Density of states near the Fermi level and work function for films with (100) faces that contain tungsten

Here is what I got for 9 films with (100) faces that contain tungsten. The table lists their density of states near the Fermi level and work function, all calculated with PBE in GPAW.

| crystal | crystal structure | film | DOS within 0.2 eV of the Fermi level (states/eV per atom) | work function (eV) |
|---|---|---|---|---|
| W3P2C(100) | – | 9 Å, C at the surface | 0.6 | 4.98 |
| CoWP(100) | Pnma | 8.7 Å | 0.8 | 4.93 |
| W3SbP2(100) | – | 9 Å, Sb at the surface | 0.6 | 4.72 |
| W4BO(100) | I-4m2 | 8.7 Å | 0.5 | 4.52 |
| ReW4(100) | C2/m | 12.9 Å | 0.8 | 4.35 |
| VWC(100) | Pmn2_1 | 4.4 Å | 1.2 | 4.17 |
| NbW2(100) | I4/mmm | 8.0 Å | 1.1 | 4.04 |
| WMo(100) | Cmmm | 7.9 Å | 1.3 | 4.04 |
| TiW(100) | P2_1/m | 5.5 Å | 1.4 | 3.51 |

W3P2C(100) has the largest work function in the table at 4.98 eV, and TiW(100) has the smallest work function at 3.51 eV. I see a tendency for a larger work function to come with a lower density of states near the Fermi level, with a few entries that don't follow it. It doesn't hold for every pair. For CoWP(100) I get a work function of 4.93 eV and a density of states near the Fermi level of 0.8 states/eV per atom, for W4BO(100) a work function of 4.52 eV and a density of states near the Fermi level of 0.5 states/eV per atom, so CoWP(100) has the larger work function but its density of states near the Fermi level is higher.